Crystals of three elements: minimum direct gap and formation energy

The table lists the minimum direct gap and formation energy of 10 crystals of three elements, calculated with SCAN in VASP 6.6.1.

| crystal | structure | minimum direct gap (eV) | formation energy (eV/atom) |
|---|---|---|---|
| MgSiN2 | R3m | 2.109 | -1.0564 |
| Sc2CdS4 | I-4 | 3.082 | -1.5578 |
| Sc3GaN4 | R-3m | 1.949 | -1.6916 |
| BaTiS3 | Amm2 | 1.053 | -1.9017 |
| GaInP2 | P3m1 | 0.932 | -0.3464 |
| B2BiAs | P-4m2 | 0.947 | 0.5031 |
| TiNiGe | half-Heusler | 1.580 | -0.8229 |
| MgGeN2 | P3m1 | 0.469 | -0.5488 |
| TiSiO4 | F-43m | 4.790 | -3.1603 |
| Zn2TeSe | R3m | 0.964 | -0.5984 |

The highest formation energy belongs to B2BiAs, at 0.5031 eV/atom. The lowest belongs to TiSiO4, at -3.1603 eV/atom. Minimum direct gap and formation energy mostly run opposite: a larger minimum direct gap usually means a lower formation energy.

An exception: the minimum direct gap of MgSiN2 is larger than that of BaTiS3 (2.109 eV against 1.053 eV), but its formation energy is higher (-1.0564 eV/atom against -1.9017 eV/atom). B2BiAs and MgGeN2 also depart from the tendency: the minimum direct gap of B2BiAs, 0.947 eV, is larger than that of MgGeN2, 0.469 eV, but the formation energy of B2BiAs, 0.5031 eV/atom, is higher than that of MgGeN2, -0.5488 eV/atom. Of the crystals, 3 contain titanium. Their mean formation energy is -1.9616 eV/atom, against -0.7566 eV/atom for the others.